The table lists band gap and maximum zone-centre phonon frequency without LO shift for 6 crystals that contain aluminium, calculated with BLYP in SIESTA.

```json
[
  {"crystal": "Al2PN", "structure": "P3m1", "band gap (eV)": 0.0, "max. phonon at Γ, no LO shift (cm⁻¹)": 610.69},
  {"crystal": "ScAl3C3", "structure": "P6_3/mmc", "band gap (eV)": 0.2, "max. phonon at Γ, no LO shift (cm⁻¹)": 759.67},
  {"crystal": "AlB2PN2", "structure": "P3m1", "band gap (eV)": 0.6, "max. phonon at Γ, no LO shift (cm⁻¹)": 1008.50},
  {"crystal": "Al4AsP3", "structure": "R3m", "band gap (eV)": 1.7, "max. phonon at Γ, no LO shift (cm⁻¹)": 437.52},
  {"crystal": "GaAl3N4", "structure": "P-4m2", "band gap (eV)": 3.3, "max. phonon at Γ, no LO shift (cm⁻¹)": 783.94},
  {"crystal": "AlN", "structure": "zinc blende", "band gap (eV)": 3.6, "max. phonon at Γ, no LO shift (cm⁻¹)": 616.57}
]
```

Sorting by maximum zone-centre phonon frequency without LO shift gives no recognisable pattern in band gap. BLYP usually underestimates band gaps compared with measurement.